## Computed band gap and mean nearest-neighbour distance for crystals that contain chlorine

The band gap and mean nearest-neighbour distance of 7 crystals that contain chlorine were computed with AM05 in VASP 6.6.1. The table collects the results. Unlike the other columns, the mean atomic mass comes from the formula, not from the calculations.

```
crystal           mean atomic mass (u)  band gap (eV)  mean nearest-neighbour distance (Å)
LiTaNCl (P-6m2)                     59          0.000                                 2.22
CdHgAsCl (P3m1)                    106          0.000                                 2.60
Cu2ClF (P4/mmm)                     45          0.000                                 2.22
Sc3Ge2Cl (P-3m1)                    53          0.000                                 2.68
Sc3C2Cl (P-3m1)                     32          0.394                                 2.33
Sr2H2BrCl (P4mm)                    49          3.835                                 2.69
KCl (rock salt)                     37          5.152                                 3.18
```

Crystals with a larger band gap mostly have a larger mean nearest-neighbour distance as well. Compare Sc3C2Cl and Sc3Ge2Cl. The band gap is 0.394 eV for Sc3C2Cl and 0.000 eV for Sc3Ge2Cl. The mean nearest-neighbour distance of Sc3C2Cl, 2.33 Å, is nevertheless smaller than that of Sc3Ge2Cl, 2.68 Å.